Calculated values: formation energy, maximum atomic spin moment and volume per atom of crystals that contain gallium

The table lists formation energy, maximum atomic spin moment and volume per atom for 17 crystals that contain gallium. All values were calculated with PBE+U in VASP.

| crystal | structure | formation energy (eV/atom) | max. spin moment of an atom (μB) | volume per atom (Å³) |
|---|---|---|---|---|
| Gd15Al4Ga | R3 | -0.15 | 7.22 | 28.9 |
| Gd3Al10Ga2 | Imm2 | -0.25 | 6.95 | 20.3 |
| Gd2Ga6Au2Si3 | I4mm | -0.31 | 6.93 | 19.5 |
| EuGa2Ir2 | P4/nmm | -0.57 | 6.69 | 19.3 |
| Gd3Ga4Cu4 | Cm | -0.37 | 6.98 | 19.2 |
| GdGa9Ni2 | P6/mmm | -0.25 | 7.03 | 17.6 |
| EuGa3Ni2 | Cmcm | -0.49 | 6.73 | 17.1 |
| CsGaCoF6 | Imma | -2.85 | 2.79 | 16.1 |
| EuGa6Co6 | P6/mmm | -0.20 | 6.70 | 14.1 |
| GaTlNiF6 | P-31c | -2.44 | 1.86 | 13.7 |
| GaFeF5 | Cmcm | -2.77 | 3.79 | 13.3 |
| V3GaAg2O8 | C2/m | -1.90 | 1.91 | 12.1 |
| Zn4GaCoO7 | P6_3/mmc | -1.73 | 3.09 | 11.7 |
| La2GaCoO6 | R-3 | -2.85 | 0.00 | 11.7 |
| VMn3Ga2O8 | C2/m | -2.18 | 4.58 | 11.4 |
| CrGaFeO4 | Imma | -2.12 | 3.71 | 11.1 |
| Li2MnGaO4 | C2 | -2.22 | 3.85 | 9.4 |

- Of these crystals, Gd15Al4Ga has the largest volume per atom, at 28.9 Å³. Li2MnGaO4 has the smallest volume per atom, at 9.4 Å³.
- The maximum atomic spin moment and the volume per atom tend to go together. A larger maximum atomic spin moment usually comes with a larger volume per atom.
- Not every pair fits. For Li2MnGaO4 the maximum atomic spin moment is 3.85 μB, for GaTlNiF6 it is 1.86 μB, so Li2MnGaO4 has the larger maximum atomic spin moment. Its volume per atom, 9.4 Å³, is still smaller than that of GaTlNiF6, 13.7 Å³.
- The 5 crystals that contain gadolinium have a mean volume per atom of 21.1 Å³. The rest average 13.4 Å³.